Point defects in crystals that contain germanium, computed distance to the site's neighbours, substitution energy and change in volume per atom

Calculated values of distance to the site's neighbours, substitution energy and change in volume per atom for 16 point defects in crystals that contain germanium follow. Method: MACE-MPA-0. Program: MACE 0.3.16.

```
crystal    crystal structure                                                              defect  mean distance to neighbours (Å)  substitution energy (eV)  change in volume (%)
GeTe                     R3m                                          Pb-doped, cell of 54 atoms                           3.2057                    -0.329                  1.02
BaScGeH                P-6m2                                          Cs-doped, cell of 32 atoms                           2.8868                     2.026                  1.81
WGe2                  I4/mmm                                          Bi-doped, cell of 27 atoms                           2.8478                     2.501                  2.69
SiGe2Sn                  R3m  Bi-doped, +3% biaxial strain in the (0001) plane, cell of 28 atoms                           2.7360                     0.482                  0.34
GePb             zinc blende                                           P-doped, cell of 32 atoms                           2.6924                    -0.241                 -0.54
Pd6Si2Ge               P-62m                                          Al-doped, cell of 27 atoms                           2.6620                    -0.422                  0.48
Ge7Sn                   Amm2                                          Sb-doped, cell of 32 atoms                           2.6356                     0.280                  0.19
GeSnTeS                  R3m                                          Sb-doped, cell of 28 atoms                           2.6064                     0.652                  0.04
Fe6Ge2B                P-62m                                          Sb-doped, cell of 27 atoms                           2.5796                     1.129                  2.90
Si4Ge                     Cm                                          In-doped, cell of 30 atoms                           2.5535                     1.040                  1.98
Si11Ge                  P3m1                                          In-doped, cell of 48 atoms                           2.5390                     1.162                  1.04
SiGe3                     Cm                                          As-doped, cell of 36 atoms                           2.5000                     0.042                 -0.16
Si2GeN4                   Cc                                          Se-doped, cell of 28 atoms                           2.2615                     3.468                  6.46
Si3Ge5Sn2              I-4m2                                           B-doped, cell of 30 atoms                           2.1441                     1.027                 -2.76
SiGeSn2O8               C2/m                                          In-doped, cell of 36 atoms                           2.1312                     1.084                  0.46
HfGe2SnO8                I-4                                          Al-doped, cell of 48 atoms                           1.8237                    -2.240                 -0.27
```

A higher substitution energy mostly goes with a larger change in volume per atom in this table. One case against the trend: for B-doped Si3Ge5Sn2 the substitution energy is 1.027 eV and the change in volume per atom is -2.76 %, for Al-doped Pd6Si2Ge the substitution energy is -0.422 eV and the change in volume per atom is 0.48 %. The higher substitution energy here comes with the smaller change in volume per atom.

The highest substitution energy belongs to Se-doped Si2GeN4, at 3.468 eV. The lowest substitution energy belongs to Al-doped HfGe2SnO8, at -2.240 eV. In-doped Si4Ge (1.040 eV) and B-doped Si3Ge5Sn2 (1.027 eV) match in substitution energy. Their change in volume per atom differs: 1.98 % for In-doped Si4Ge, -2.76 % for B-doped Si3Ge5Sn2. Neutral defects only. The reference for exchanged atoms is the pure elements.